For 9 crystals that contain strontium, the mean nearest-neighbour distance and band gap were calculated with PBE+SOC, using SIESTA. The results are collected in the table that follows. Mean atomic masses follow from the chemical formulas and are therefore not computed quantities.

| crystal | structure | mean nearest-neighbour distance (Å) | mean atomic mass (u) | band gap (eV) |
|---|---|---|---|---|
| SrTiO3 | R3m | 2.0654 | 36.70 | 2.04 |
| SrTiO3 | Amm2 | 2.0676 | 36.70 | 1.96 |
| SrTiO3 | P4mm | 2.0864 | 36.70 | 1.82 |
| SrTiO3 | cubic perovskite | 2.1322 | 36.70 | 1.77 |
| SrO | rock salt | 2.6018 | 51.81 | 3.28 |
| BaSrNF | R3m | 2.6858 | 64.49 | 1.69 |
| SrCd | CsCl type | 3.4921 | 100.02 | 0.00 |
| SrLi | CsCl type | 3.6302 | 47.28 | 0.00 |
| NaSr | CsCl type | 3.8613 | 55.30 | 0.00 |

- Averaged over the 5 crystals that contain oxygen, the band gap is 2.17 eV. For the remainder, the average is 0.42 eV.
- Where the mean nearest-neighbour distance is larger, the band gap is generally smaller.
- One departure from the rule concerns SrO and SrTiO3 (Amm2). Although SrO has the larger mean nearest-neighbour distance (2.6018 Å, compared with 2.0676 Å), its band gap of 3.28 eV is larger than the 1.96 eV of SrTiO3 (Amm2).